Calculated mean nearest-neighbour distance and lattice parameter c of crystals of space group P4_2/mnm that contain fluorine

For each of 6 crystals of space group P4_2/mnm that contain fluorine, the workflow calculated the mean nearest-neighbour distance and lattice parameter c with PBEsol, using GPAW 26.7.0. The results are collected in the following table.

| crystal | mean nearest-neighbour distance (Å) | c (Å) |
|---|---|---|
| NiF2 | 1.98 | 3.043 |
| MgF2 | 1.99 | 3.064 |
| CuF2 | 2.01 | 3.111 |
| ZnF2 | 2.03 | 3.128 |
| CoF2 | 1.99 | 3.166 |
| MnF2 | 2.11 | 3.317 |

In general, a larger lattice parameter c goes along with a larger mean nearest-neighbour distance in these crystals, with some exceptions. The comparison between CoF2 and CuF2 departs from this pattern, since CoF2 has the larger lattice parameter c, 3.166 Å against 3.111 Å, while its mean nearest-neighbour distance is smaller, 1.99 Å against 2.01 Å. The largest lattice parameter c in this set belongs to MnF2 (3.317 Å), and the smallest lattice parameter c belongs to NiF2 (3.043 Å).